We look at the band gap, electron affinity and ionisation energy of 12 films with (110) faces. The numbers are calculated, not measured. The method is r2SCAN+rVV10, and the program is the unnamed code.

| crystal | crystal structure | film | band gap (eV) | electron affinity (eV) | ionisation energy (eV) |
|---|---|---|---|---|---|
| TiO2(110) | rutile | 6.4 Å | 2.82 | 5.0 | 7.8 |
| TiNiGe(110) | half-Heusler | 11.9 Å | 0.28 | 4.1 | 4.3 |
| Cs2PtI2Br4(110) | – | 8 Å, I at the surface | 1.04 | 4.8 | 5.9 |
| HfO2(110) | P4_2/mnm | 10.4 Å | 3.24 | 4.0 | 7.2 |
| MgZnTe2(110) | I-42d | 11.1 Å | 2.50 | 3.2 | 5.7 |
| YScInN3(110) | I4mm | 7.0 Å | 1.20 | 2.6 | 3.8 |
| Cu4SeO(110) | P-43m | 13.2 Å | 0.53 | 4.8 | 5.3 |
| BeO(110) | P4_2/mnm | 11.4 Å | 2.16 | 3.1 | 5.2 |
| MgSiO3(110) | Cmcm | 10.3 Å | 4.12 | 2.2 | 6.3 |
| AlN(110) | zinc blende | 4.6 Å | 2.04 | 3.3 | 5.3 |
| LaNiBi(110) | half-Heusler | 4.7 Å | 0.69 | 2.6 | 3.3 |
| Cs2PtH2Br4(110) | – | 8 Å, H at the surface | 2.80 | 2.9 | 5.7 |

The band gap is largest for MgSiO3(110) (4.12 eV). It is smallest for TiNiGe(110) (0.28 eV). A higher ionisation energy usually means a larger band gap in this table. The link is a tendency, not an exact one.

One exception is Cs2PtI2Br4(110) against BeO(110). Cs2PtI2Br4(110) has the higher ionisation energy (5.9 eV against 5.2 eV). Yet its band gap is smaller: 1.04 eV against 2.16 eV. Likewise, compare Cu4SeO(110) with YScInN3(110). The ionisation energy of Cu4SeO(110) is 5.3 eV, and that of YScInN3(110) is 3.8 eV. The higher ionisation energy belongs to Cu4SeO(110). The band gap of Cu4SeO(110) is nevertheless smaller, with 0.53 eV against 1.20 eV.